The table lists the change in volume per atom and distance to the site's neighbours of 7 point defects in crystals that contain phosphorus, calculated with PBE in the unnamed code.

```
crystal	crystal structure	defect	change in volume (%)	mean distance to neighbours (Å)
Ga4Sb2AsP	Pm	Se-doped, cell of 32 atoms	1.772	2.624
AlGa2In2P5	I-4m2	Ge-doped, cell of 50 atoms	0.512	2.585
In2PN	P-4m2	Ge-doped, cell of 32 atoms	0.906	2.591
InTlP2S7	C2	Ge-doped, cell of 33 atoms	0.069	2.246
Al2PN	C222	S-doped, +0.8% biaxial strain in the (110) plane, cell of 32 atoms	-0.351	2.355
Ga4As3P	R3m	Zn-doped, −0.5% biaxial strain in the (0001) plane, cell of 32 atoms	0.194	2.421
NaSrIn3P4	P-43m	Pt-doped, cell of 36 atoms	-0.034	2.408
```

- The distance to the site's neighbours ranges from 2.246 Å for Ge-doped InTlP2S7 to 2.624 Å for Se-doped Ga4Sb2AsP.
- The distance to the site's neighbours and the change in volume per atom tend to increase together across the table.
- An exception is S-doped Al2PN: its distance to the site's neighbours is larger than that of Ge-doped InTlP2S7 (2.355 Å against 2.246 Å), yet its change in volume per atom is smaller (-0.351 % against 0.069 %).
- Among the crystals, 3 contain gallium. Their mean distance to the site's neighbours is 2.543 Å, that of the others 2.400 Å.